# Crystals that contain silicon: minimum direct gaps

We calculated the minimum direct gaps of 6 crystals that contain silicon with r2SCAN+D3(BJ), using GPAW 26.7.0, and collected the results in the table. The crystal structures were relaxed beforehand with another method, HSE06. The formula alone determines the mean atomic mass, so that column is not a result of the calculations.

```
crystal	minimum direct gap (eV)	mean atomic mass (u)
CdCuAgSiTe4 (I-4)	0.6	103
Cu2HgSiS4 (I-42m)	0.8	61
SiO2 (fluorite)	2.7	20
SiO2 (rutile)	6.8	20
SiO2 (C2/m)	7.1	20
SiO2 (I4_1/amd)	8.2	20
```

Crystals with a larger minimum direct gap mostly have a lower mean atomic mass. The minimum direct gap ranges from 0.6 eV for CdCuAgSiTe4 up to 8.2 eV for SiO2 (I4_1/amd).